# Calculated electron affinity, ionisation energy and band gap for films with (11-20) faces

Using VASP at the PBE+D3 level, we computed the electron affinity, ionisation energy and band gap of 7 films with (11-20) faces. The table collects these results. We did not relax the structures again, since they had already been relaxed with PBE.

```
crystal         crystal structure    film  electron affinity (eV)  ionisation energy (eV)  band gap (eV)
Ga2O3(11-20)                  R-3   5.1 Å                   5.082                   7.177          2.096
MgCdSe2(11-20)               P3m1   4.3 Å                   3.585                   6.176          2.591
Al3As2P(11-20)               P3m1   4.0 Å                   3.717                   5.758          2.042
Al2AsP(11-20)                 R3m  11.9 Å                   4.355                   5.476          1.121
InAlN2(11-20)                P3m1   5.0 Å                   4.434                   5.105          0.671
CuCl(11-20)              wurtzite   7.7 Å                   3.674                   5.091          1.417
MgGeN2(11-20)                P3m1   8.1 Å                   4.217                   4.928          0.711
```

No crystal in the table exceeds MgCdSe2(11-20) in band gap (2.591 eV), and none falls below InAlN2(11-20) (0.671 eV). Crystals with a larger band gap mostly have a higher ionisation energy as well, although this is a tendency rather than a strict rule. The tendency does not hold for MgCdSe2(11-20) and Ga2O3(11-20). The band gap of MgCdSe2(11-20) is larger, 2.591 eV against 2.096 eV, but its ionisation energy, 6.176 eV, is lower than that of Ga2O3(11-20), 7.177 eV.